Calculated electron affinity, ionisation energy and band gap for films with (11-20) faces that contain oxygen

The electron affinity, ionisation energy and band gap of 9 films with (11-20) faces that contain oxygen were calculated with r2SCAN, using VASP 6.6.1, and are collected in the table. The crystal structures had been relaxed beforehand with PBEsol.

```
crystal,crystal structure,film,electron affinity (eV),ionisation energy (eV),band gap (eV)
CdO(11-20),wurtzite,7.2 Å,5.12,6.135,1.0
CoAgO2(11-20),R-3m,7.1 Å,4.57,4.711,0.1
AlInO3(11-20),R3m,9.7 Å,4.02,5.894,1.9
MgZn3O4(11-20),P3m1,4.9 Å,3.68,6.009,2.3
NaCoO2(11-20),R-3m,8.7 Å,3.13,3.590,0.5
ScInSO(11-20),–,"7 Å, O at the surface",3.10,4.643,1.5
YCuSO(11-20),R3m,11.4 Å,2.17,4.009,1.8
MgO2(11-20),R-3m,4.8 Å,1.92,4.438,2.5
LaYO3(11-20),P3m1,7.6 Å,0.96,4.343,3.4
```

The electron affinity of CdO(11-20), 5.12 eV, is the largest electron affinity in the set. At the other end lies LaYO3(11-20), with 0.96 eV. The data show a tendency for the ionisation energy to be higher in crystals whose electron affinity is larger. Comparing NaCoO2(11-20) with MgO2(11-20) gives a counterexample. The electron affinity of NaCoO2(11-20) (3.13 eV) exceeds that of MgO2(11-20) (1.92 eV), while the ionisation energy of NaCoO2(11-20) (3.590 eV) is lower than that of MgO2(11-20) (4.438 eV). With almost equal electron affinity, 3.13 eV for NaCoO2(11-20) and 3.10 eV for ScInSO(11-20), the two crystals still differ markedly in ionisation energy, at 3.590 eV and 4.643 eV.